The table lists 12 point defects in crystals that contain ruthenium with their density of states near the Fermi level, outward shift of the neighbours and maximum shift of a host atom. All values were calculated with r2SCAN in VASP.

| crystal | crystal structure | defect | DOS within 0.4 eV of the Fermi level (states/eV per atom) | mean outward shift of neighbours (Å) | max. shift of a host atom (Å) |
|---|---|---|---|---|---|
| AlRu | CsCl type | Ru-on-Al antisite, cell of 32 atoms | 0.78 | 0.00 | 0.019 |
| TiRuO4 | P-42_1m | O vacancy (next to 1 Ru and 2 Ti), cell of 23 atoms | 0.41 | 0.24 | 0.360 |
| Ir2RuWO8 | Cmm2 | O vacancy (site 2 of 4), cell of 23 atoms | 0.42 | −0.14 | 0.226 |
| YRu2Si2 | I4/mmm | Ru vacancy, cell of 24 atoms | 0.50 | −0.09 | 0.106 |
| Ru | hcp | Ru vacancy, cell of 35 atoms | 0.83 | 0.00 | 0.026 |
| Al3Ru2 | I4/mmm | Al vacancy (next to 9 Al and 5 Ru), cell of 24 atoms | 0.42 | −0.03 | 0.203 |
| Al4RhRu3 | Im-3m | Al vacancy, cell of 31 atoms | 0.69 | −0.05 | 0.077 |
| BaRu2As2 | I4/mmm | Ru vacancy, cell of 24 atoms | 0.44 | −0.11 | 0.117 |
| Ir2RuSi6 | P-3m1 | Ir vacancy, cell of 35 atoms | 0.32 | −0.19 | 0.843 |
| ZrRuP | P-62m | P vacancy (next to 6 Ru and 3 Zr), cell of 26 atoms | 0.42 | −0.04 | 0.471 |
| AlRuW | P3m1 | W-on-Ru antisite, cell of 27 atoms | 0.58 | 0.02 | 0.073 |
| IrRuO4 | P-42_1m | Ru-on-Ir antisite, cell of 24 atoms | 0.47 | −0.01 | 0.018 |

The largest maximum shift of a host atom in the table belongs to the Ir vacancy in Ir2RuSi6, at 0.843 Å. The smallest belongs to the Ru-on-Ir antisite in IrRuO4, at 0.018 Å. The density of states near the Fermi level and the maximum shift of a host atom tend to move in opposite directions. Where the density of states near the Fermi level is higher, the maximum shift of a host atom is mostly smaller. The Al vacancy in Al4RhRu3 and the Ru-on-Ir antisite in IrRuO4 go against this tendency. The Al vacancy in Al4RhRu3 has the higher density of states near the Fermi level of the two (0.69 states/eV per atom against 0.47 states/eV per atom). Yet its maximum shift of a host atom is larger (0.077 Å against 0.018 Å).